Computed values of maximum atomic spin moment and distance to the site's neighbours for point defects in crystals that contain tellurium

This table gives calculated values of the maximum atomic spin moment and distance to the site's neighbours for 6 point defects in crystals that contain tellurium, with every calculation done in GPAW 26.7.0 at the PBEsol level.

| crystal | crystal structure | defect | max. spin moment of an atom (μB) | mean distance to neighbours (Å) |
|---|---|---|---|---|
| MnBi2Te4 | – | 12.5% Sn, sheet | 4.01 | 3.0939 |
| AlGaTe2 | – | 20% Pb, sheet | 0.08 | 3.0030 |
| Ba2GeTe2Se2 | P2_1/m | Bi-doped, cell of 28 atoms | 0.22 | 2.6817 |
| Sc2BiSbTe6 | – | P-doped, sheet, cell of 20 atoms | 0.18 | 2.5436 |
| Al6Te2Se3S | – | As-doped, sheet, cell of 36 atoms | 0.17 | 2.4312 |
| Mo2TeSeS2 | – | 25% Fe, sheet | 1.74 | 2.4115 |

The two ends of the range of distance to the site's neighbours are MnBi2Te4 with 12.5% Sn, with the largest distance to the site's neighbours of 3.0939 Å, and Mo2TeSeS2 with 25% Fe, with the smallest distance to the site's neighbours of 2.4115 Å. Knowing the maximum atomic spin moment of a crystal in this table does not give a clear indication of its distance to the site's neighbours. Among the 3 crystals that contain selenium, the distance to the site's neighbours averages 2.5081 Å, whereas the other crystals average 2.8802 Å.